**Crystals that contain tin: formation energies**

Calculations with PBEsol in Quantum ESPRESSO provided the formation energies for the 17 crystals that contain tin in the following table. The mean atomic mass is not a result of the calculations but follows directly from the formula.

| crystal | structure | mean atomic mass (u) | formation energy (eV/atom) |
|---|---|---|---|
| Si6GeSnC6 | R3m | 30.85 | 0.138 |
| Si2SnN4 | P2_1/m | 32.99 | −0.698 |
| NaSnO3 | P4mm | 37.94 | −1.182 |
| NaCuSnN2 | P-4m2 | 46.65 | 0.359 |
| ZnSn2O5 | Cmcm | 47.85 | −1.608 |
| SrTi2SnS6 | P4/mmm | 49.44 | −1.167 |
| SnO2 | P6_3/mmc | 50.24 | −1.221 |
| Si3Sn | Fmm2 | 50.74 | 0.192 |
| Cu2ZnSnS4 | Pmn2_1 | 54.93 | −0.485 |
| BaSrSn2S6 | P-6m2 | 65.47 | −1.016 |
| Zr2SnPb3O9 | P4mm | 71.12 | −2.187 |
| Ni3Cu3Sn2 | R3m | 75.52 | −0.068 |
| Ni2HgSn | P-3m1 | 109.17 | −0.112 |
| NiAg4AuSn2 | P-4m2 | 115.57 | −0.025 |
| In3Sn | Pmmn | 115.79 | 0.005 |
| Ge2Sn5Pb3 | R3m | 136.04 | 0.194 |
| AgAu2Sn3 | R-3c | 142.99 | −0.148 |

The formation energy ranges from −2.187 eV/atom for Zr2SnPb3O9 to 0.359 eV/atom for NaCuSnN2. In this set of crystals, the formation energy does not follow the mean atomic mass in any clear way.

A mean formation energy of −1.550 eV/atom holds for the 4 crystals that contain oxygen, against −0.218 eV/atom for all others. For SnO2 and Si3Sn, the mean atomic mass is nearly identical (50.24 u, 50.74 u), while the formation energy is −1.221 eV/atom and 0.192 eV/atom respectively.